## Crystals that contain chromium: net spin moment per atom and volume per atom

For 10 crystals that contain chromium we now have net spin moment per atom and volume per atom, calculated at the PBE+U level in VASP. They are all in the table.

```
crystal	net moment per atom (μB)	volume per atom (Å³)
CrTlO2F2 (P2_1/m)	0.000	16.6
Ba5V3Cr2O14 (P1)	0.208	14.9
Sr6Y2Cr4O15 (C2)	0.000	14.9
Rb2Ti3CrO9 (C2/m)	0.000	14.4
Cr2CuF7 (C2/c)	0.000	14.1
NbCr2O6 (Aea2)	0.557	12.8
LiCrOF3 (P2_1)	0.333	11.8
LiCrRhO4 (Imma)	0.292	10.9
Cr3NiCu4O8 (C2/m)	0.125	10.3
CrGaO3 (R3c)	0.600	10.2
```

In most cases the crystal with the larger volume per atom has the smaller net spin moment per atom. Not every pair follows it. For NbCr2O6 the volume per atom is 12.8 Å³ and for Cr3NiCu4O8 it is 10.3 Å³, but the net spin moment per atom of NbCr2O6 (0.557 μB) is larger than that of Cr3NiCu4O8 (0.125 μB). Same story for Ba5V3Cr2O14 versus Cr2CuF7. The volume per atom of Ba5V3Cr2O14 is larger, 14.9 Å³ compared with 14.1 Å³, but its net spin moment per atom is larger, at 0.208 μB against 0.000 μB for Cr2CuF7. Cr3NiCu4O8 and CrGaO3 sit side by side in volume per atom, at 10.3 Å³ and 10.2 Å³, but come apart in net spin moment per atom, at 0.125 μB and 0.600 μB.